### Lattice parameter a and product of resistivity and mean free path of crystals of space group R3m that contain carbon

The table lists 8 crystals of space group R3m that contain carbon with their lattice parameter a and product of resistivity and mean free path. All values come from PBEsol calculations run in Quantum ESPRESSO.

| crystal | a (Å) | resistivity × mean free path (×10⁻¹⁶ Ω m²) |
|---|---|---|
| ZrTiVC2 | 3.0965 | 12.7 |
| TiTaCN | 3.0649 | 8.2 |
| ZrHfC | 3.2792 | 14.5 |
| Ta2AlC | 3.0591 | 13.2 |
| ZrTiC | 3.1848 | 14.9 |
| HfTaVC2 | 3.1088 | 20.8 |
| TiVC | 2.9828 | 8.7 |
| TiCrCN | 2.9591 | 8.8 |

Put the lattice parameter a next to the product of resistivity and mean free path. Where the lattice parameter a is larger, the product of resistivity and mean free path is mostly larger as well. Compare TiTaCN with TiCrCN. The lattice parameter a is 3.0649 Å for TiTaCN and 2.9591 Å for TiCrCN. The product of resistivity and mean free path is 8.2 ×10⁻¹⁶ Ω m² for TiTaCN and 8.8 ×10⁻¹⁶ Ω m² for TiCrCN. So here the trend breaks, since the product of resistivity and mean free path of TiTaCN is smaller. HfTaVC2 has the largest product of resistivity and mean free path here, 20.8 ×10⁻¹⁶ Ω m². TiTaCN has the smallest, 8.2 ×10⁻¹⁶ Ω m². Group the crystals. The 5 that contain titanium have a mean product of resistivity and mean free path of 10.7 ×10⁻¹⁶ Ω m². The remaining ones have a mean of 16.2 ×10⁻¹⁶ Ω m².